## Data on formation energy and mean nearest-neighbour distance for crystals that contain titanium

Calculations with PBEsol in VASP supplied the formation energy and mean nearest-neighbour distance shown here for 16 crystals that contain titanium. Only the formula is needed for the mean atomic mass, so it is not a result of the calculations.

| crystal | formation energy (eV/atom) | mean atomic mass (u) | mean nearest-neighbour distance (Å) |
|---|---|---|---|
| Ti2Te3 (P-31c) | −0.762 | 96 | 2.7404 |
| TiTaNb2Ru8 (R3m) | −0.053 | 102 | 2.6568 |
| ZrHfTi6Si8 (Cmmm) | −0.592 | 49 | 2.6228 |
| HfTi2Pb3Se9 (Cmmm) | −0.655 | 107 | 2.5859 |
| NaLaTi2S6 (P4/mmm) | −1.415 | 45 | 2.5242 |
| Ti4NiPt3Ge4 (P-43m) | −0.844 | 94 | 2.4810 |
| ZrTi2SnS8 (C2/m) | −1.112 | 47 | 2.4472 |
| TiCo8Mo3 (P-4m2) | −0.081 | 67 | 2.4274 |
| TiS2 (rutile) | −1.237 | 37 | 2.3482 |
| Zr2HfTiN4 (Cmme) | −1.937 | 58 | 2.2055 |
| Ti2TaWN4 (P3m1) | −1.317 | 65 | 2.1372 |
| Ti6O (P-31m) | −0.866 | 43 | 2.0711 |
| Ti2W2CN (I-4m2) | −0.613 | 82 | 2.0306 |
| Hf2TiNbO8 (Cmmm) | −3.230 | 52 | 2.0129 |
| CaTi3Pb2O9 (P4mm) | −2.685 | 49 | 1.9969 |
| BaSr2TiCrO8 (R3m) | −2.797 | 42 | 1.8947 |

Ti2Te3 has the largest mean nearest-neighbour distance in the table, at 2.7404 Å, and BaSr2TiCrO8 the smallest, at 1.8947 Å. Across the table, mean nearest-neighbour distance mostly increases along with formation energy, so a higher formation energy tends to mean a larger mean nearest-neighbour distance. Ti2W2CN and NaLaTi2S6 run against this tendency: Ti2W2CN has the higher formation energy of the two (−0.613 eV/atom against −1.415 eV/atom), yet its mean nearest-neighbour distance is smaller (2.0306 Å against 2.5242 Å).